Logged here are 13 crystals of space group P-6m2 with their degree of spin polarisation near the Fermi level, density of states near the Fermi level and maximum atomic spin moment, computed at the LDA level using CP2K. The crystal structures had been relaxed beforehand with PBE. The mean atomic mass is not a calculated result. It follows directly from the formula.

| crystal | mean atomic mass (u) | degree of spin polarisation (%) | DOS within 0.2 eV of the Fermi level (states/eV per atom) | max. spin moment of an atom (μB) |
|---|---|---|---|---|
| Cr6GaBi | 74 | 27 | 1.128 | 0.324 |
| Sc2Ni2Br3N3 | 49 | 8 | 0.752 | 0.475 |
| Mn6SnBi | 82 | 3 | 1.010 | 2.123 |
| V3Fe3Sn2 | 70 | 11 | 0.799 | 2.216 |
| Mn6GaBi | 76 | 9 | 1.048 | 2.311 |
| Cr2AsP | 52 | 26 | 0.670 | 2.479 |
| Fe2TeSe | 80 | 53 | 1.062 | 2.492 |
| GaFe6Bi | 77 | 30 | 0.638 | 2.529 |
| Fe3Mo3Sn2 | 87 | 3 | 0.513 | 2.574 |
| Cr2SbP | 64 | 16 | 0.792 | 2.605 |
| Cr2BiP | 86 | 1 | 0.514 | 3.181 |
| Mn2BiSb | 110 | 5 | 0.520 | 3.818 |
| Sc2MnSiN4 | 29 | 39 | 0.203 | 4.095 |

Maximum atomic spin moment runs from 0.324 μB for Cr6GaBi up to 4.095 μB for Sc2MnSiN4. Where the maximum atomic spin moment is larger, the density of states near the Fermi level is mostly lower, though not in every case. It does not hold for Fe2TeSe against Sc2Ni2Br3N3: maximum atomic spin moment 2.492 μB against 0.475 μB, but density of states near the Fermi level 1.062 states/eV per atom against 0.752 states/eV per atom, so the density of states near the Fermi level of Fe2TeSe is higher. Splitting the table, the 4 crystals that contain manganese average 3.087 μB in maximum atomic spin moment, and the rest average 2.097 μB.